# Computed formation energy, lattice parameter a, density of states near the Fermi level and density across crystals of space group Pm-3

The table below lists the formation energy, lattice parameter a, density of states near the Fermi level and density of 9 crystals of space group Pm-3, all calculated with AM05 in VASP 6.6.1.

| crystal | formation energy (eV/atom) | a (Å) | DOS within 0.2 eV of the Fermi level (states/eV per atom) | density (g/cm³) |
|---|---|---|---|---|
| V6FeGe | −0.29 | 4.65 | 0.9 | 7.2 |
| V6RuGe | −0.32 | 4.71 | 0.9 | 7.6 |
| Nb6AlGa | −0.20 | 5.15 | 1.5 | 8.0 |
| Nb6GaSn | −0.20 | 5.21 | 1.5 | 8.8 |
| Nb6GaPb | −0.05 | 5.23 | 1.5 | 9.7 |
| Nb6GaPt | −0.32 | 5.14 | 1.5 | 10.1 |
| RhIrMo6 | −0.06 | 4.92 | 1.2 | 12.1 |
| Ta6RhIr | −0.40 | 5.10 | 0.5 | 17.2 |
| RhIrW6 | 0.00 | 4.94 | 1.0 | 19.3 |

The lattice parameter a ranges from 4.65 Å for V6FeGe up to 5.23 Å for Nb6GaPb. As a rule, though not without exceptions, the crystals whose lattice parameter a is larger are also those whose density of states near the Fermi level is higher.

Not every pair follows the trend. Compare Ta6RhIr and RhIrMo6: the lattice parameter a is 5.10 Å for Ta6RhIr and 4.92 Å for RhIrMo6, while the density of states near the Fermi level is 0.5 states/eV per atom and 1.2 states/eV per atom, so here the density of states near the Fermi level is lower for the crystal whose lattice parameter a is larger. If we split the table into the 4 crystals that contain niobium and the remaining ones, the mean lattice parameter a is 5.18 Å for the first group and 4.86 Å for the second.